We calculated the density, formation energy and mean nearest-neighbour distance for 10 crystals that contain gallium, using PBE in Quantum ESPRESSO, and collected the results in the table that follows. The mean atomic mass isn't a result of the calculations. It follows directly from the formula.

| crystal | density (g/cm³) | formation energy (eV/atom) | mean atomic mass (u) | mean nearest-neighbour distance (Å) |
|---|---|---|---|---|
| ZnGa2Ir2 (I4/mmm) | 12.317 | −0.1081 | 117.85 | 2.593 |
| Ga5BiSb4 (R3m) | 5.643 | −0.1186 | 104.46 | 2.701 |
| AlGaIn2Sb4 (Cm) | 5.111 | −0.1222 | 101.67 | 2.735 |
| Al3Ga3SbN5 (P3m1) | 4.838 | −0.6216 | 40.16 | 1.994 |
| Sc2GaInN4 (P3m1) | 4.832 | −0.8803 | 41.31 | 2.065 |
| Al2Ga2AsN3 (P3m1) | 4.755 | −0.5548 | 38.79 | 2.014 |
| Al2GaN3 (P3m1) | 4.162 | −1.0784 | 27.62 | 1.912 |
| LiGaC (P6_3/mmc) | 3.899 | 0.2264 | 29.56 | 2.219 |
| Ca2LiGaO4 (P4/mmm) | 3.720 | −2.0684 | 27.60 | 2.064 |
| CaLiGaF6 (P-31c) | 3.361 | −3.1657 | 25.64 | 1.981 |

If you run down the column, LiGaC has the highest formation energy at 0.2264 eV/atom, and CaLiGaF6 has the lowest at −3.1657 eV/atom. Looking across the table, a larger mean nearest-neighbour distance tends to come with a higher formation energy. The tendency does not hold for every pair. AlGaIn2Sb4 has the larger mean nearest-neighbour distance (2.735 Å against 2.219 Å for LiGaC), yet its formation energy of −0.1222 eV/atom is lower than that of LiGaC, at 0.2264 eV/atom. We see the same kind of exception again with Sc2GaInN4 and Al2Ga2AsN3. Here Sc2GaInN4 has the larger mean nearest-neighbour distance, 2.065 Å against 2.014 Å for Al2Ga2AsN3, so you might expect its formation energy to follow, but the formation energy of Sc2GaInN4 is lower, at −0.8803 eV/atom compared with −0.5548 eV/atom. Averaged over the 3 crystals that contain lithium, the formation energy is −1.6692 eV/atom. For the remaining ones it is −0.4977 eV/atom. Al3Ga3SbN5 and CaLiGaF6 have nearly the same mean nearest-neighbour distance, 1.994 Å and 1.981 Å, yet their formation energies are clearly apart, at −0.6216 eV/atom and −3.1657 eV/atom.